A table of maximum gap near the Fermi level, distance to the site's neighbours and change in volume per atom for point defects in crystals that contain gallium

Here, 10 point defects in crystals that contain gallium are listed with their maximum gap near the Fermi level, distance to the site's neighbours and change in volume per atom. Each value was computed with r2SCAN+D3(BJ) in GPAW 26.7.0.

| crystal | crystal structure | defect | max. gap near the Fermi level (eV) | mean distance to neighbours (Å) | change in volume (%) |
|---|---|---|---|---|---|
| BaGa4Se7 | Pc | I-doped, cell of 24 atoms | 1.55 | 2.82 | 4.250 |
| GaSe | P-6m2 | 25% Ge | 0.25 | 2.49 | 3.308 |
| GaInS2 | P6_3mc | 12.5% Pb | 0.50 | 2.74 | 2.776 |
| Ga2TeSe | R3m | 25% Bi, −1.2% biaxial strain in the (0001) plane | 0.55 | 2.73 | 1.290 |
| Ga3InSe4 | P3m1 | Bi-doped, cell of 32 atoms | 0.81 | 2.69 | 1.092 |
| GaIn3Se2S2 | Pm | 25% Br | 0.92 | 2.85 | 0.842 |
| Ga7As2P5 | R3m | Ge-doped, cell of 42 atoms | 1.29 | 2.40 | 0.552 |
| Ga4Se3S | Pm | Br-doped, cell of 32 atoms | 1.39 | 2.64 | 0.005 |
| GaP | I-4m2 | 25% Zn, +1.5% biaxial strain in the (001) plane | 1.62 | 2.34 | -1.084 |
| GaS | R-3m | 7.14% C | 1.05 | 2.01 | -2.591 |

Most crystals with a larger distance to the site's neighbours also show a larger change in volume per atom. This does not have to hold for every pair. The trend does not hold for GaIn3Se2S2 with 25% Br and GaSe with 25% Ge. GaIn3Se2S2 with 25% Br has a distance to the site's neighbours of 2.85 Å, while GaSe with 25% Ge has 2.49 Å. However, GaIn3Se2S2 with 25% Br has a change in volume per atom of 0.842 %, which is smaller than the 3.308 % of GaSe with 25% Ge. A mean distance to the site's neighbours of 2.70 Å is found for the 6 crystals that contain selenium. The remaining crystals give a mean of 2.37 Å.